Comparison of crystals that contain aluminium by calculated band gaps

For 7 crystals that contain aluminium, the band gaps were calculated with HSE06@PBE using GPAW, and the results are given in the table. The geometries used here had been obtained beforehand by relaxation with PBE. No calculation is required for the mean atomic mass, which is determined by the formula.

| crystal | band gap (eV) | mean atomic mass (u) |
|---|---|---|
| AlGa2N3 (R3) | 3.7 | 35 |
| Al2Ga2P3N (Fmm2) | 1.9 | 38 |
| AlInO3 (R3m) | 3.6 | 38 |
| YAlGa4N6 (Cm) | 3.2 | 40 |
| Al3As2P (Imm2) | 2.1 | 44 |
| AlIn3N4 (C2/m) | 1.3 | 53 |
| Ga3AlAs4 (P-4m2) | 1.2 | 67 |

The band gap is largest for AlGa2N3 (3.7 eV) and smallest for Ga3AlAs4 (1.2 eV). Crystals with a higher mean atomic mass tend to have a smaller band gap. An exception to this tendency is provided by YAlGa4N6 and Al2Ga2P3N: YAlGa4N6 has the higher mean atomic mass of the two (40 u against 38 u), yet its band gap (3.2 eV) is larger than that of Al2Ga2P3N (1.9 eV).